**Magnesium-doped crystals, calculated density of states near the Fermi level and distance to the site's neighbours**

Below are density of states near the Fermi level and distance to the site's neighbours of 11 magnesium-doped crystals. All values were calculated in VASP with PBEsol.

| crystal | crystal structure | defect | DOS within 0.4 eV of the Fermi level (states/eV per atom) | mean distance to neighbours (Å) |
|---|---|---|---|---|
| Al3Ga3PN5 | P3m1 | Mg-doped, cell of 36 atoms | 0.038 | 2.0937 |
| Ga4PN3 | P3m1 | Mg-doped, cell of 32 atoms | 0.056 | 2.0521 |
| CaNiH3 | cubic perovskite | Mg-doped, cell of 35 atoms | 0.161 | 2.4458 |
| ZnCu | CsCl type | Mg-doped, cell of 32 atoms | 0.256 | 2.5942 |
| HfTiSi3Ge | Cm | Mg-doped, cell of 24 atoms | 0.257 | 2.7344 |
| CdAuSn2 | P-3m1 | Mg-doped, cell of 36 atoms | 0.364 | 2.9816 |
| Al | I4/mmm | Mg-doped, cell of 36 atoms | 0.393 | 2.8762 |
| Li | hcp | Mg-doped, cell of 48 atoms | 0.464 | 3.0471 |
| Na2Ti2Sb2O | I4/mmm | Mg-doped, cell of 35 atoms | 0.497 | 2.8644 |
| Ca2LiTl | Heusler | Mg-doped, cell of 32 atoms | 0.599 | 3.3978 |
| Ta | bcc | Mg-doped, cell of 32 atoms | 1.234 | 2.8815 |

Crystals with a larger distance to the site's neighbours mostly have a higher density of states near the Fermi level. The trend does not hold for Mg-doped CdAuSn2 and Mg-doped Na2Ti2Sb2O. Mg-doped CdAuSn2 has the larger distance to the site's neighbours, 2.9816 Å against 2.8644 Å, but its density of states near the Fermi level is lower, 0.364 states/eV per atom against 0.497 states/eV per atom. Mg-doped Ta has the highest density of states near the Fermi level (1.234 states/eV per atom), Mg-doped Al3Ga3PN5 the lowest density of states near the Fermi level (0.038 states/eV per atom). Although Mg-doped Na2Ti2Sb2O and Mg-doped Ta have almost equal distance to the site's neighbours (2.8644 Å, 2.8815 Å), the density of states near the Fermi level is 0.497 states/eV per atom for Mg-doped Na2Ti2Sb2O and 1.234 states/eV per atom for Mg-doped Ta.